For each of the 6 films with (100) faces below, the electron affinity, ionisation energy and minimum direct gap were calculated with PBE0@PBE, using GPAW. The geometries come from an earlier relaxation with PBEsol.

| crystal | crystal structure | film | electron affinity (eV) | ionisation energy (eV) | minimum direct gap (eV) |
|---|---|---|---|---|---|
| TeSe5(100) | C2 | 10.5 Å | 4.482 | 6.442 | 2.180 |
| GaAlN2(100) | P-4m2 | 7.9 Å | 3.019 | 6.859 | 4.161 |
| GaAl3N4(100) | Pmn2_1 | 7.8 Å | 2.530 | 6.993 | 4.463 |
| LiGaS2(100) | Pna2_1 | 16.4 Å | 2.843 | 7.214 | 4.371 |
| Ga2O3(100) | C2/m | 11.9 Å | 4.051 | 8.777 | 4.726 |
| HfO2(100) | Pca2_1 | 10.4 Å | 2.083 | 8.784 | 6.701 |

Of the crystals listed, HfO2(100) has the largest minimum direct gap (6.701 eV) and TeSe5(100) the smallest (2.180 eV). The ionisation energy and the minimum direct gap tend to go up and down together across the table. The tendency does not hold for GaAl3N4(100) and LiGaS2(100). Although GaAl3N4(100) has a larger minimum direct gap (4.463 eV, against 4.371 eV for LiGaS2(100)), its ionisation energy of 6.993 eV is lower than the 7.214 eV of LiGaS2(100).